Maximum zone-centre phonon frequency without LO shift and electronic permittivity across a set of crystals that contain fluorine

We calculated the maximum zone-centre phonon frequency without LO shift and electronic permittivity of 8 crystals that contain fluorine with PBE, using VASP. The results are shown in the table below. The mean atomic mass in the table comes from the formula of each crystal, not from the calculations.

| crystal | structure | max. phonon at Γ, no LO shift (cm⁻¹) | mean atomic mass (u) | electronic relative permittivity |
|---|---|---|---|---|
| LiHF2 | R-3m | 1632.9 | 11.5 | 1.902 |
| KNbF6 | P4_2/mcm | 658.5 | 30.7 | 2.055 |
| RbAsF6 | R-3 | 646.2 | 34.3 | 1.870 |
| MgAgF3 | cubic perovskite | 493.1 | 37.8 | 2.736 |
| LaOF | P4/nmm | 484.4 | 58.0 | 3.610 |
| MgF2 | Pa-3 | 445.5 | 20.8 | 2.075 |
| KZnF3 | cubic perovskite | 386.9 | 32.3 | 2.352 |
| Rb2BrF | P4/mbm | 208.0 | 67.5 | 2.396 |

As a rule, crystals with a higher electronic permittivity also have a higher mean atomic mass, though the rule does not hold in every case. One exception is given by MgF2 and RbAsF6, with values of electronic permittivity of 2.075 and 1.870 and values of mean atomic mass of 20.8 u and 34.3 u. Here the crystal with the higher electronic permittivity, MgF2, has the lower mean atomic mass. Among these crystals, the electronic permittivity is highest for LaOF, where it reaches 3.610. It is lowest for RbAsF6, at 1.870.